**Volume per atom, band gap and reflectance at 589 nm of crystals of three elements**

Listed below are volume per atom, band gap and reflectance at 589 nm of 11 crystals of three elements. All values were calculated with LAK using VASP.

```
crystal         structure  volume per atom (Å³)  band gap (eV)  reflectance at 589 nm (%)
MgSiO3               Cmcm                 8.168            6.2                        7.2
ZnGeO3                R3c                 9.708            2.5                       11.6
Mg2PN3             Cmc2_1                10.800            4.7                       10.8
SrTiO3   cubic perovskite                12.258            2.4                       17.9
Mg4SeO3             Pm-3m                12.606            4.2                       10.4
Li2AlRh             F-43m                13.481            0.0                       67.5
W3MoO12              I4mm                14.284            0.8                       23.7
Mg4Se3O             Pm-3m                18.324            2.2                       16.7
CuInS2              P-4m2                22.205            0.5                       23.5
CdGeP2              I-42d                23.539            1.4                       34.0
YCuS2               P-4m2                24.204            1.8                       24.5
```

Broadly, reflectance at 589 nm falls as band gap rises. The tendency fails for CdGeP2 and CuInS2: band gap 1.4 eV against 0.5 eV, reflectance at 589 nm 34.0 % against 23.5 %. The crystal with the larger band gap, CdGeP2, has the higher reflectance at 589 nm. Averaged over the 4 crystals that contain magnesium, the reflectance at 589 nm is 11.3 %, against 29.0 % for the rest.